We calculate the change in volume per atom and density of states near the Fermi level of 12 point defects in crystals that contain cobalt with PBEsol, using VASP, and collect the results in the table below.

```
crystal	crystal structure	defect	change in volume (%)	DOS within 0.4 eV of the Fermi level (states/eV per atom)
Al3Co2	C2/m	16.7% Fe	0.01	0.583
Co	hcp	Sb-doped, cell of 36 atoms	2.10	0.993
ZrHfCo4Si4	P4/mmm	25% Ge	1.93	0.597
NbCo2	cubic Laves	V-doped, cell of 24 atoms	-1.14	1.528
Al3CoNiCu	Amm2	Pt-doped, cell of 24 atoms	1.97	0.417
CoNi3Si8	Pmmm	6.25% As	1.85	0.237
NbCo4W	F-43m	Fe-doped, cell of 24 atoms	-0.79	1.512
HfCo2Si2	I4/mmm	25% Fe	0.55	0.581
TaCo2Rh	P4/mmm	12.5% Ni	-0.82	0.943
Fe3Co	P4/mmm	25% Mn	-0.63	0.904
CoP3	Im-3	12.5% Zn	2.62	0.171
FeCo3Ni3Pt	P-4m2	Cu-doped, cell of 32 atoms	0.27	1.095
```

Sorting by change in volume per atom, we find that the density of states near the Fermi level mostly falls as the change in volume per atom rises. A case that does not fit is the comparison of Sb-doped Co (change in volume per atom 2.10 %, density of states near the Fermi level 0.993 states/eV per atom) with Al3Co2 with 16.7% Fe (change in volume per atom 0.01 %, density of states near the Fermi level 0.583 states/eV per atom), where the larger change in volume per atom is accompanied by a higher density of states near the Fermi level. Another exception concerns ZrHfCo4Si4 with 25% Ge and HfCo2Si2 with 25% Fe. The change in volume per atom of ZrHfCo4Si4 with 25% Ge reaches 1.93 %, while that of HfCo2Si2 with 25% Fe is 0.55 %, but the density of states near the Fermi level of ZrHfCo4Si4 with 25% Ge is higher at 0.597 states/eV per atom compared with 0.581 states/eV per atom for HfCo2Si2 with 25% Fe.